Point defects in crystals that contain manganese and their calculated outward shift of the neighbours, maximum atomic spin moment and maximum shift of a host atom

For this numerical experiment the outward shift of the neighbours, maximum atomic spin moment and maximum shift of a host atom of 16 point defects in crystals that contain manganese were calculated with PBEsol, using the unnamed plane-wave code, and the results are collected in the following table.

| crystal | crystal structure | defect | mean outward shift of neighbours (Å) | max. spin moment of an atom (μB) | max. shift of a host atom (Å) |
|---|---|---|---|---|---|
| Na2MnCl4 | Pbam | Cl vacancy (4-fold site), cell of 27 atoms | 0.566 | 4.2 | 0.668 |
| MnPt7 | Fm-3m | Mn vacancy, cell of 31 atoms | -0.022 | 4.0 | 0.024 |
| MnTe | NiAs type | Te vacancy, cell of 35 atoms | -0.630 | 3.8 | 1.708 |
| MnSeO4 | Cmcm | Mn vacancy, cell of 35 atoms | 0.239 | 3.8 | 0.330 |
| MnCr2O4 | spinel | Mn vacancy (site 2 of 2), cell of 27 atoms | 0.104 | 3.8 | 0.104 |
| MnNiF6 | R-3 | Mn-on-Ni antisite, cell of 32 atoms | -0.030 | 3.6 | 0.042 |
| Mn3Ni2PtSb3 | P3m1 | Mn vacancy (next to 4 Ni), cell of 35 atoms | 0.075 | 3.5 | 0.077 |
| MnFeNiPt | P4mm | Mn vacancy, cell of 31 atoms | -0.037 | 3.4 | 0.132 |
| MnZnNi6 | P4/mmm | Ni vacancy (site 1 of 2), cell of 31 atoms | -0.024 | 3.1 | 0.072 |
| NaMnP | P4/nmm | Mn-on-Na antisite, cell of 24 atoms | -0.063 | 2.9 | 0.219 |
| MnCo4Ni3 | P-4m2 | Ni-on-Mn antisite, cell of 32 atoms | -0.020 | 2.7 | 0.028 |
| Mn2Fe2Co | I4mm | Mn vacancy (next to 4 Co and 4 Fe), cell of 24 atoms | -0.034 | 2.4 | 0.044 |
| Mn2Co2N | Cmmm | Co vacancy, cell of 24 atoms | -0.027 | 2.2 | 0.085 |
| MnCoB2 | I-4m2 | Mn vacancy, cell of 31 atoms | -0.019 | 1.4 | 0.089 |
| MnSi | P2_13 | Si-on-Mn antisite, cell of 32 atoms | 0.032 | 0.9 | 0.159 |
| MnFeP2 | Pmn2_1 | P-on-Mn antisite, cell of 32 atoms | 0.104 | 0.7 | 0.215 |

No evident connection between the maximum atomic spin moment and the outward shift of the neighbours can be read from the table. The 4 crystals that contain cobalt have a mean maximum atomic spin moment of 2.2 μB, while the remaining crystals average 3.1 μB.